## Calculated distance to the site's neighbours and change in volume per atom of point defects in crystals that contain hafnium

For 11 point defects in crystals that contain hafnium, we calculated the distance to the site's neighbours and change in volume per atom with PET-OMat-S as implemented in UPET.

```
crystal     crystal structure                      defect  mean distance to neighbours (Å)  change in volume (%)
HfGeO4                  F-43m  In-doped, cell of 24 atoms                             2.06                -9.004
ZrHfTiN3                 I4mm                     6.67% O                             2.34                 0.186
ZrHf2Ti2N5               R-3m                        5% C                             2.25                 0.401
Ba2HfTiO6               Fm-3m                       25% K                             2.92                -0.691
HfNb3C4                  R-3m  Mo-doped, cell of 32 atoms                             2.24                -0.554
Zr2Hf3C5                 R-3m  Nb-doped, cell of 30 atoms                             2.29                -0.664
Zr4HfN5                  R-3m                       20% B                             2.36                 3.909
ZrHf7N8                 P-6m2                     4.17% C                             2.27                 0.326
Ba2HfS4                I4/mmm                      10% La                             3.19                -1.070
Hf2Ge                  I4/mcm                      25% Zr                             3.23                 0.943
HfZn2             cubic Laves  Ti-doped, cell of 24 atoms                             3.05                -1.027
```

The distance to the site's neighbours is largest for Hf2Ge with 25% Zr and smallest for In-doped HfGeO4. We find no clear link between the distance to the site's neighbours and the change in volume per atom in this set. Averaged over the 5 crystals that contain zirconium, the distance to the site's neighbours is 2.30 Å, against 2.78 Å for the rest.